Volume per atom and density in crystals of two elements

This table reports calculated volume per atom and density for 10 crystals of two elements. The calculations used r2SCAN+D3(BJ)-ATM+SOC in the unnamed code. Mean atomic masses were determined from the formulas and are not computed results.

| crystal | volume per atom (Å³) | mean atomic mass (u) | density (g/cm³) |
|---|---|---|---|
| InTe (rock salt) | 29.773 | 121 | 6.8 |
| InSe (rock salt) | 24.776 | 97 | 6.5 |
| InS (R-3m) | 26.646 | 73 | 4.6 |
| SnS2 (CdI2 type) | 23.235 | 61 | 4.4 |
| InAs (zinc blende) | 28.136 | 95 | 5.6 |
| InSb (zinc blende) | 34.768 | 118 | 5.6 |
| GaSb (zinc blende) | 28.453 | 96 | 5.6 |
| PtS2 (CdI2 type) | 19.020 | 86 | 7.5 |
| ZrTa (Cmmm) | 19.894 | 136 | 11.4 |
| AlSb (zinc blende) | 29.107 | 74 | 4.2 |

The lowest density in the table is that of AlSb (4.2 g/cm³), and the highest density is that of ZrTa (11.4 g/cm³). For the majority of entries, a higher mean atomic mass is accompanied by a higher density. Comparing InSb with PtS2 gives a counterexample. The mean atomic mass of InSb (118 u) exceeds that of PtS2 (86 u), while the density of InSb (5.6 g/cm³) is lower than that of PtS2 (7.5 g/cm³). The lower density of InSb relative to PtS2, despite its heavier atoms, follows entirely from its volume per atom, 34.768 Å³ compared with 19.020 Å³.